I calculated the mean nearest-neighbour distance, density and density of states near the Fermi level of 9 crystals of space group Pm-3m with r2SCAN, using VASP 6.6.1, and collected the results in the table below. Unlike the other columns, the mean atomic mass needs no calculation beyond the formula.

| crystal | mean nearest-neighbour distance (Å) | density (g/cm³) | mean atomic mass (u) | DOS within 0.2 eV of the Fermi level (states/eV per atom) |
|---|---|---|---|---|
| ZnSn3S4 | 2.8193 | 5.092 | 68.7 | 0.182 |
| SbO | 2.3106 | 6.954 | 68.9 | 0.213 |
| Zn3PbTe4 | 2.9844 | 7.136 | 114.2 | 0.231 |
| Ta3WC4 | 2.2210 | 14.678 | 96.8 | 0.343 |
| Nb3AlN4 | 2.1997 | 7.055 | 45.2 | 0.529 |
| Ca3GaO | 2.5907 | 3.122 | 41.2 | 0.660 |
| Cr3GaN | 2.0592 | 7.236 | 47.9 | 0.920 |
| Cr3AlN | 2.0575 | 5.960 | 39.4 | 0.947 |
| Cr3InN | 2.1093 | 7.998 | 57.0 | 0.985 |

I see a tendency for crystals with a larger mean nearest-neighbour distance to have a lower density of states near the Fermi level, with some exceptions. Ca3GaO has a larger mean nearest-neighbour distance than Ta3WC4 (2.5907 Å against 2.2210 Å), yet its density of states near the Fermi level is higher (0.660 states/eV per atom against 0.343 states/eV per atom). Along Cr3AlN 0.947 states/eV per atom, Cr3GaN 0.920 states/eV per atom, Cr3InN 0.985 states/eV per atom, where one element moves down its group, the density of states near the Fermi level does not change in one direction.